## Minimum direct gaps calculated for crystals that contain oxygen

Calculations with PBE in CP2K 2026.2 provided the minimum direct gaps of the 10 crystals that contain oxygen listed here. Before these calculations, all structures had been relaxed with rev-vdW-DF2. Mean atomic masses are obtained from the chemical formula, not from the calculations.

| crystal | minimum direct gap (eV) | mean atomic mass (u) |
|---|---|---|
| MgGeO2 (P4/nmm) | 0.8 | 32.23 |
| NbPb2SbO6 (Pmm2) | 1.2 | 72.51 |
| GeSnO2 (P4mm) | 1.9 | 55.83 |
| BaSnCO (P3m1) | 0.8 | 71.01 |
| CdGe2SnO4 (Cm) | 1.1 | 55.05 |
| ZnCdGe2O4 (Cm) | 2.0 | 48.38 |
| ZnSnO2 (P4/nmm) | 1.5 | 54.02 |
| Sc2Ge2O5 (P-3m1) | 1.0 | 35.02 |
| ZnPtO2 (P4/nmm) | 0.8 | 73.11 |
| HfSnO3 (R-3) | 3.3 | 69.04 |

No clear link between the mean atomic mass and the minimum direct gap is apparent in these data.